Point defects in crystals that contain indium: density of states near the Fermi level and change in volume per atom

The density of states near the Fermi level and change in volume per atom tabulated here were calculated for 11 point defects in crystals that contain indium. The calculations used HSE06 and were run in the unnamed plane-wave code.

```
crystal    crystal structure                      defect  DOS within 0.4 eV of the Fermi level (states/eV per atom)  change in volume (%)
In8As5N3               I-4m2  Si-doped, cell of 32 atoms                                                       0.13                 -0.22
BaIn9Ir2              P6/mmm  Sn-doped, cell of 24 atoms                                                       0.21                  0.41
In3Pd2                 P-3m1                    5.56% Pb                                                       0.24                  0.97
InNi3Sn2              P6/mmm  Ga-doped, cell of 36 atoms                                                       0.28                 -0.83
InNi               CsCl type  Cd-doped, cell of 32 atoms                                                       0.32                 -0.14
In2Ni3Se2               R-3m  Te-doped, cell of 28 atoms                                                       0.32                  1.44
In2Ag                 I4/mcm                    12.5% Cd                                                       0.35                  1.17
Ca3InO                 Pm-3m                    16.7% Na                                                       0.36                  0.14
In                    I4/mmm  As-doped, cell of 32 atoms                                                       0.38                 -0.85
La2GaIn               P4/mmm  Sn-doped, cell of 32 atoms                                                       0.42                  0.82
InP                rock salt  Mg-doped, cell of 32 atoms                                                       0.43                 -0.41
```

The density of states near the Fermi level ranges from 0.13 states/eV per atom for Si-doped In8As5N3 up to 0.43 states/eV per atom for Mg-doped InP. No clear relationship between the density of states near the Fermi level and the change in volume per atom emerges from this table.